Listed below are the ionisation energy, minimum direct gap and electron affinity of 9 films with (110) faces, as calculated with HSE06@PBE using GPAW 26.7.0. The crystal structures were relaxed beforehand with PBE.

```
crystal         crystal structure                     film  ionisation energy (eV)  minimum direct gap (eV)  electron affinity (eV)
K2NaCl3(110)               I4/mmm                   12.4 Å                    7.28                      6.1                    1.20
CsI(110)                CsCl type                   13.2 Å                    5.61                      4.2                    1.38
MgO(110)                rock salt                    9.0 Å                    6.03                      3.6                    2.41
MgSiN2(110)                 I-42d                    6.5 Å                    6.15                      3.9                    2.58
Ba3ZnP2S(110)              P4/mmm                    9.9 Å                    3.80                      1.2                    2.65
CsKTe3(110)                Cmc2_1                    6.9 Å                    4.77                      1.8                    2.95
BN(110)               zinc blende                    5.1 Å                    7.41                      4.9                    3.35
Si3GeC2(110)               C222_1                    9.1 Å                    4.93                      1.4                    3.92
In5Sb2As3(110)                  –  11 Å, Sb at the surface                    4.78                      0.8                    3.95
```

Where the minimum direct gap is larger, the ionisation energy is mostly higher too. This trend is not followed by K2NaCl3(110) and BN(110). For K2NaCl3(110), the minimum direct gap is 6.1 eV and the ionisation energy is 7.28 eV, while for BN(110) they are 4.9 eV and 7.41 eV. Thus the minimum direct gap of K2NaCl3(110) is larger, but its ionisation energy is lower. The highest ionisation energy in the table is found for BN(110), at 7.41 eV, and the lowest for Ba3ZnP2S(110), at 3.80 eV.